The table gives the volume per atom, formation energy and density of states near the Fermi level of 11 crystals that contain calcium, all of which I computed at the revPBE level using SIESTA 5.4.2.

| crystal | structure | volume per atom (Å³) | formation energy (eV/atom) | DOS within 0.2 eV of the Fermi level (states/eV per atom) |
|---|---|---|---|---|
| Sr3Ca | Cu3Au type | 48.648 | 0.005 | 1.1 |
| CaPb3 | Cu3Au type | 32.191 | -0.338 | 0.4 |
| CaTl3 | Cu3Au type | 30.986 | -0.215 | 0.6 |
| CaHg | CsCl type | 25.918 | -0.576 | 0.6 |
| CaGa2 | P6/mmm | 24.196 | -0.501 | 0.5 |
| CaSi2 | R-3m | 22.947 | -0.398 | 0.2 |
| BaCaNb2O6 | Amm2 | 13.790 | -2.753 | 0.3 |
| CaLa2CrO6 | R-3 | 13.726 | -2.823 | 0.6 |
| CaLu2CrO6 | R-3 | 13.136 | -2.766 | 0.5 |
| SrCaRu2O6 | Imm2 | 12.367 | -1.755 | 0.4 |
| Ca2NbRuO6 | I4/m | 12.337 | -2.410 | 0.4 |

Of all entries, Sr3Ca has the largest volume per atom (48.648 Å³) and Ca2NbRuO6 the smallest (12.337 Å³). I observe a tendency for the formation energy to increase along with the volume per atom, with some exceptions. An exception: CaLa2CrO6 has a larger volume per atom than Ca2NbRuO6 (13.726 Å³ against 12.337 Å³), yet its formation energy of -2.823 eV/atom is lower than the -2.410 eV/atom of Ca2NbRuO6. The 5 crystals that contain oxygen have a mean volume per atom of 13.071 Å³, against 30.814 Å³ for the rest.